Point defects in crystals that contain aluminium: change in volume per atom, distance to the site's neighbours and density of states near the Fermi level

Below are the change in volume per atom, distance to the site's neighbours and density of states near the Fermi level of 12 point defects in crystals that contain aluminium. All values were calculated with PBEsol, using GPAW.

| crystal | crystal structure | defect | change in volume (%) | mean distance to neighbours (Å) | DOS within 0.4 eV of the Fermi level (states/eV per atom) |
|---|---|---|---|---|---|
| AlNi | Cmmm | 25% Mn, +1.6% biaxial strain in the (110) plane | 0.2 | 2.500 | 0.39 |
| Al4CuIr | I422 | Ru-doped, cell of 24 atoms | -0.1 | 2.549 | 0.43 |
| Al2GaAs3 | Immm | 10% Si | -0.3 | 2.575 | 0.43 |
| CaAl2Si2 | P-3m1 | As-doped, cell of 30 atoms | 0.1 | 2.586 | 0.14 |
| Al2Cu | I4/mcm | Ag-doped, cell of 24 atoms | 2.4 | 2.624 | 0.35 |
| SrAl4 | I4/mmm | 12.5% Ge | -0.8 | 2.646 | 0.36 |
| Al2NiRu | P4/mmm | 25% Pd | 0.4 | 2.736 | 0.34 |
| CrAlMo | I4mm | 20% Si | -1.7 | 2.782 | 0.76 |
| TaNbAl6 | C2/m | Hg-doped, cell of 24 atoms | 1.4 | 2.858 | 0.22 |
| NbAlMo2 | Ama2 | 25% Ti | -0.7 | 2.892 | 0.72 |
| Li2AlAuAs2 | R3m | 12.5% Cd | 3.2 | 2.989 | 0.17 |
| Zr10AlGaSn6 | P-31m | 5% Hf | -0.1 | 3.002 | 0.62 |

The density of states near the Fermi level tends to fall as the change in volume per atom rises. Ag-doped Al2Cu and As-doped CaAl2Si2 run against this tendency. Ag-doped Al2Cu has the larger change in volume per atom, 2.4 % against 0.1 %, but its density of states near the Fermi level, 0.35 states/eV per atom, is higher than the 0.14 states/eV per atom of As-doped CaAl2Si2. The same deviation also occurs for Zr10AlGaSn6 with 5% Hf and SrAl4 with 12.5% Ge. With -0.1 %, Zr10AlGaSn6 with 5% Hf has the larger change in volume per atom of the two (SrAl4 with 12.5% Ge: -0.8 %), yet its density of states near the Fermi level of 0.62 states/eV per atom is higher than the 0.36 states/eV per atom of SrAl4 with 12.5% Ge.